Values of band gap and mean nearest-neighbour distance for crystals of space group R32

The following 10 crystals of space group R32 are shown with band gap and mean nearest-neighbour distance. The calculations used PBE and were run in CP2K. The mean atomic mass is fixed by the formula. It is not an output of the calculations.

| crystal | band gap (eV) | mean nearest-neighbour distance (Å) | mean atomic mass (u) |
|---|---|---|---|
| Y2Mg | 0.00 | 3.443 | 67.37 |
| Cr3Mo3Sn2 | 0.00 | 2.554 | 85.16 |
| Cr3Mo3Ge2 | 0.00 | 2.458 | 73.64 |
| Cr3Mo3Si2 | 0.00 | 2.422 | 62.50 |
| Nb3CN2 | 0.00 | 2.243 | 53.12 |
| YAlO3 | 4.12 | 2.027 | 32.78 |
| SrSc2NbO6 | 0.00 | 2.022 | 36.64 |
| SrAl2PbO6 | 0.00 | 2.012 | 44.48 |
| SrHfAl2O6 | 3.75 | 1.974 | 41.61 |
| LiMgOs2O6 | 0.00 | 1.958 | 50.77 |

In general, the larger the mean nearest-neighbour distance, the higher the mean atomic mass. This does not hold for YAlO3 and LiMgOs2O6. YAlO3 has the larger mean nearest-neighbour distance of the two, 2.027 Å against 1.958 Å. Its mean atomic mass of 32.78 u is lower than the 50.77 u of LiMgOs2O6. Of these crystals, Y2Mg has the largest mean nearest-neighbour distance, at 3.443 Å. LiMgOs2O6 has the smallest mean nearest-neighbour distance, at 1.958 Å.